Lattice parameter a, density, minimum direct gap and effective electron mass across crystals of space group I-4, calculated values

Below are the lattice parameter a, density, minimum direct gap and effective electron mass for 8 crystals of space group I-4. All values come from r2SCAN+rVV10 calculations that I ran in the unnamed code.

```
crystal	a (Å)	density (g/cm³)	minimum direct gap (eV)	electron mass (mₑ)
Sc2TaVO8	4.924	5.88	2.86	3.42
Sc2TaNbO8	4.983	6.31	4.18	2.38
Sc2TaBiO8	5.048	7.48	2.16	1.26
ZnSiPbSe4	5.455	5.15	1.67	0.57
ZnSnPbSe4	5.652	5.47	1.45	0.56
Zn2SiSnP4	5.494	4.06	1.71	0.40
SiSnPb2P4	6.840	5.82	0.56	0.32
GaAg2BS4	5.591	4.76	2.29	0.22
```

Lattice parameter a and effective electron mass broadly move in opposite directions. Most crystals with a larger lattice parameter a have a smaller effective electron mass. An example against the trend: ZnSnPbSe4 has a larger lattice parameter a than Zn2SiSnP4, 5.652 Å compared with 5.494 Å, and still a larger effective electron mass, 0.56 mₑ compared with 0.40 mₑ. The 3 crystals that contain oxygen have a mean effective electron mass of 2.35 mₑ. For the others the mean is 0.41 mₑ. No crystal in the table exceeds Sc2TaVO8 in effective electron mass (3.42 mₑ), and none falls below GaAg2BS4 (0.22 mₑ).